**Crystals of space group I422: elastic constant C44, formation energy, minimum optical phonon frequency and elastic constant C12**

What follows are calculated elastic constant C44, formation energy, minimum optical phonon frequency and elastic constant C12 for 9 crystals of space group I422. I did the calculations in UPET at the PET-OMat-S level.

```
crystal  C44 (GPa)  formation energy (eV/atom)  min. optical phonon at Γ (cm⁻¹)  C12 (GPa)
HgPdPb4        7.5                      -0.077                              -36         48
AuRhPb4       12.4                      -0.055                               33         55
ScNbPb4       23.6                       0.027                               51         55
ScNbSn4       28.0                      -0.200                               64         65
Al4CuAu       14.4                      -0.167                               70         85
ScNbGe4       59.1                      -0.162                               76         66
ZnAl4Pd       10.6                      -0.270                               80         83
Al4CuRu       41.9                      -0.315                              102        105
MnFeGe4       48.6                      -0.064                              126         34
```

As far as I can see, elastic constant C12 tends to drop as formation energy rises in this set. Compare ScNbPb4 with MnFeGe4. The formation energy of ScNbPb4 is 0.027 eV/atom, that of MnFeGe4 -0.064 eV/atom, but the elastic constant C12 of ScNbPb4, 55 GPa, is higher than that of MnFeGe4, 34 GPa. The 3 crystals that contain aluminium have a mean elastic constant C12 of 91 GPa. For the others it is 54 GPa. I get the highest elastic constant C12 for Al4CuRu (105 GPa) and the lowest elastic constant C12 for MnFeGe4 (34 GPa). A quick word on the phonon frequencies in the table: where a value is negative, it stands for an imaginary frequency, and that tells us the structure isn't stable as it stands.